Calculated mean nearest-neighbour distance and density of states near the Fermi level of crystals that contain niobium

Using VASP 6.6.1 with PBEsol, we calculated the mean nearest-neighbour distance and density of states near the Fermi level of 8 crystals that contain niobium. Here are the numbers.

| crystal | mean nearest-neighbour distance (Å) | DOS within 0.2 eV of the Fermi level (states/eV per atom) |
|---|---|---|
| Nb8Cr (I4/mmm) | 2.746 | 1.36 |
| TiNbIr4 (F-43m) | 2.694 | 1.32 |
| Ti2NbAl6 (C222) | 2.703 | 1.07 |
| Nb2Cd3As4 (P-43m) | 2.563 | 0.70 |
| La2NbCoS6 (P4/mmm) | 2.431 | 0.63 |
| ZrHf2NbSi4 (Pmmm) | 2.668 | 0.50 |
| Ca2NbFeO6 (P4/mmm) | 2.041 | 0.29 |
| TaNb2N3 (P-6m2) | 2.214 | 0.09 |

Of all the crystals listed, Nb8Cr has the highest density of states near the Fermi level at 1.36 states/eV per atom, while TaNb2N3 has the lowest at 0.09 states/eV per atom. As a rule of thumb for this table, the higher the density of states near the Fermi level, the larger the mean nearest-neighbour distance, although the trend is not strict. The trend does not hold for TiNbIr4 and Ti2NbAl6. The density of states near the Fermi level is 1.32 states/eV per atom for TiNbIr4 and 1.07 states/eV per atom for Ti2NbAl6, while the mean nearest-neighbour distance is 2.694 Å for TiNbIr4, which is smaller than the 2.703 Å of Ti2NbAl6.